# Calculated change in volume per atom, distance to the site's neighbours and density of states near the Fermi level of point defects in crystals that contain silicon

The calculations used PBEsol in GPAW and cover 10 point defects in crystals that contain silicon. For each, the table gives the change in volume per atom, distance to the site's neighbours and density of states near the Fermi level.

| crystal | crystal structure | defect | change in volume (%) | mean distance to neighbours (Å) | DOS within 0.4 eV of the Fermi level (states/eV per atom) |
|---|---|---|---|---|---|
| Si3C | P-4m2 | 16.7% P, +1.2% biaxial strain in the (001) plane | -2.420 | 2.26 | 0.231 |
| NbSi2C3 | P3m1 | 11.1% Y | 1.196 | 2.27 | 0.309 |
| Si3Ge2C | I-4m2 | 6.67% Al | 0.528 | 2.37 | 0.194 |
| Si6Ge5C | P3m1 | V-doped, cell of 36 atoms | 0.232 | 2.40 | 0.165 |
| LaRhSi3 | I4mm | 20% Pd | 0.329 | 2.43 | 0.339 |
| Cr3Si | Pm-3n | 12.5% Zn | 0.368 | 2.52 | 0.674 |
| ZrCuSiAs | P4/nmm | 25% Ga | 0.606 | 2.72 | 0.214 |
| WSiGe | I4mm | 11.1% Sb | 1.954 | 2.73 | 0.208 |
| Zr2SiGe | Pmn2_1 | 25% Ga | 0.937 | 2.77 | 0.340 |
| NbWSiC | Pmm2 | As-doped, cell of 32 atoms | 0.224 | 2.81 | 0.431 |

No consistent trend connects the distance to the site's neighbours with the change in volume per atom in this table. Despite a similar distance to the site's neighbours, 2.26 Å for Si3C with 16.7% P and 2.27 Å for NbSi2C3 with 11.1% Y, the two crystals differ clearly in change in volume per atom: -2.420 % against 1.196 %.